VASP 6.6.1 calculations with r2SCAN+rVV10 gave the maximum atomic spin moments of the 11 crystals that contain titanium set out in the table. The geometries used here come from an earlier relaxation with PBEsol. The mean atomic mass is not a calculated result. It follows directly from the formula.

| crystal | structure | max. spin moment of an atom (μB) | mean atomic mass (u) |
|---|---|---|---|
| TiAlN2 | P3m1 | 0.458 | 25.7 |
| TiCrCN | Cm | 2.292 | 31.5 |
| BaTi3O6 | P4/mmm | 1.615 | 37.7 |
| Sr2TiRuO6 | P4/mmm | 0.656 | 42.0 |
| Zr2TiWO8 | Pm | 1.394 | 45.2 |
| Hf2TiVO8 | Cm | 0.995 | 48.6 |
| HfTi2WO8 | Cmm2 | 0.949 | 48.8 |
| HfTiCrN3 | P3m1 | 2.438 | 53.4 |
| Hf2TiWO8 | Pmmm | 0.000 | 59.7 |
| HfTiNb4Mn2P4 | Pm | 2.677 | 69.3 |
| TiCo2Sn | Heusler | 1.210 | 71.1 |

In this table there is no clear relation between maximum atomic spin moment and mean atomic mass. The largest maximum atomic spin moment in the table belongs to HfTiNb4Mn2P4 (2.677 μB), and the smallest to Hf2TiWO8 (0.000 μB). Taking only the 6 crystals that contain oxygen gives a mean maximum atomic spin moment of 0.935 μB. The rest of the table gives 1.815 μB.